Calculations with LDA in VASP 6.6.1 provide the density and effective hole mass of 9 crystals of space group R-3m, which are set out in the table below.

```
crystal    density (g/cm³)  hole mass (mₑ)
RbLaO2                5.70           1.129
NaTlS2                5.73           0.703
SiSn3S8               4.17           0.676
ZnGeN2                7.43           0.618
YInN2                 7.36           0.614
Y2ScInN4              6.40           0.549
Mg5Te3Se2             4.80           0.349
RbYTe2                5.14           0.300
KYTe2                 4.83           0.298
```

In this table, the density and the effective hole mass do not appear to be related in any clear way. Of all the crystals listed, ZnGeN2 shows the highest density (7.43 g/cm³), while the lowest density belongs to SiSn3S8 (4.17 g/cm³).